We look at 9 films that contain tellurium in this table. The columns hold the electron affinity, band gap and ionisation energy. Every value was calculated with the unnamed plane-wave code using HISS. Keep in mind where the structures come from. They were relaxed earlier with HSE06.

```
crystal,crystal structure,film,electron affinity (eV),band gap (eV),ionisation energy (eV)
TeO2(100),P2_12_12_1,6.4 Å,3.38,4.3,7.7
Ga2In2Te5S(010),Cm,4.2 Å,4.08,2.3,6.4
Mg2CdHgTe4(11-20),P3m1,9.2 Å,3.52,2.6,6.2
Sc2TeS2(010),Immm,12.6 Å,3.79,2.3,6.1
MgHgTe2(110),I-42d,13.7 Å,3.76,2.3,6.1
Ag2GeTeS2(100),Imm2,6.2 Å,4.39,1.7,6.1
In2GeTe(110),I-42d,4.5 Å,3.54,2.0,5.5
Pb5Te3Se2(11-20),R-3m,8.9 Å,3.61,1.6,5.2
Sn2Te5(100),C2/m,11.7 Å,3.65,1.5,5.2
```

Which crystal has the largest band gap? It is TeO2(100), at 4.3 eV. The smallest belongs to Sn2Te5(100), at 1.5 eV. The band gap and the ionisation energy tend to rise together in this table. A crystal with a larger band gap will most often have a higher ionisation energy. A few may break the pattern. The trend does not hold for every pair. Compare Mg2CdHgTe4(11-20) with Ga2In2Te5S(010). The band gap of Mg2CdHgTe4(11-20) is 2.6 eV, that of Ga2In2Te5S(010) is 2.3 eV. But the ionisation energy of Mg2CdHgTe4(11-20) is lower, at 6.2 eV against 6.4 eV.